For 9 chlorine-doped crystals that contain oxygen, the maximum gap near the Fermi level, maximum atomic spin moment and change in volume per atom were calculated with PBE, using VASP, and are given below.

| crystal | crystal structure | defect | max. gap near the Fermi level (eV) | max. spin moment of an atom (μB) | change in volume (%) |
|---|---|---|---|---|---|
| ZrHf2TiO8 | Pm | Cl-doped, cell of 24 atoms | 2.92 | 0.13 | -1.80 |
| GdBrO | P4/nmm | Cl-doped, cell of 24 atoms | 2.97 | 6.77 | -0.31 |
| Ti3VO8 | Pm | Cl-doped, cell of 24 atoms | 2.29 | 1.40 | 0.49 |
| ZrP2O7 | Pa-3 | Cl-doped, cell of 40 atoms | 2.73 | 0.24 | 0.79 |
| Si2N2O | Cmc2_1 | Cl-doped, cell of 30 atoms | 3.68 | 0.16 | 3.73 |
| ZrSiO4 | I4_1/amd | Cl-doped, cell of 36 atoms | 4.23 | 0.25 | 3.97 |
| La2Zr2O7 | Fd-3m | Cl-doped, cell of 44 atoms | 3.49 | 0.14 | 4.14 |
| CeO2 | fluorite | Cl-doped, cell of 24 atoms | 1.82 | 0.15 | 5.60 |
| Al2P3H3O9 | P6_3/m | Cl-doped, cell of 34 atoms | 2.49 | 0.28 | 5.60 |

Within this table, no clear connection was found between the change in volume per atom of a crystal and its maximum gap near the Fermi level. A mean maximum gap near the Fermi level of 3.34 eV was found for the 4 crystals that contain zirconium, compared with 2.65 eV for the remaining ones.